Volumes per atom of crystals of two elements

For 12 crystals of two elements, the table gives the volumes per atom that vdW-DF-cx calculations in SIESTA 5.4.2 yield. Unlike the other columns, the mean atomic mass comes from the formula alone, not from the calculations.

| crystal | structure | volume per atom (Å³) | mean atomic mass (u) |
|---|---|---|---|
| HgTe | zinc blende | 35.3 | 164 |
| PtTe2 | CdI2 type | 25.1 | 150 |
| HgSe | zinc blende | 30.2 | 140 |
| TlS | rock salt | 24.3 | 118 |
| SbAs | R3m | 26.6 | 98 |
| KI | rock salt | 44.1 | 83 |
| TaS2 | P6_3/mmc | 18.4 | 82 |
| CsH | rock salt | 32.4 | 67 |
| BaC2 | R-3m | 19.0 | 54 |
| KF | rock salt | 19.1 | 29 |
| LiCl | rock salt | 16.9 | 21 |
| SiC | wurtzite | 10.6 | 20 |

Of all entries, KI has the largest volume per atom, at 44.1 Å³, and SiC the smallest volume per atom, at 10.6 Å³. As a rule, the mean atomic mass is higher where the volume per atom is larger. KI runs against this tendency: its volume per atom is larger than that of PtTe2 (44.1 Å³ against 25.1 Å³), yet its mean atomic mass is lower (83 u against 150 u).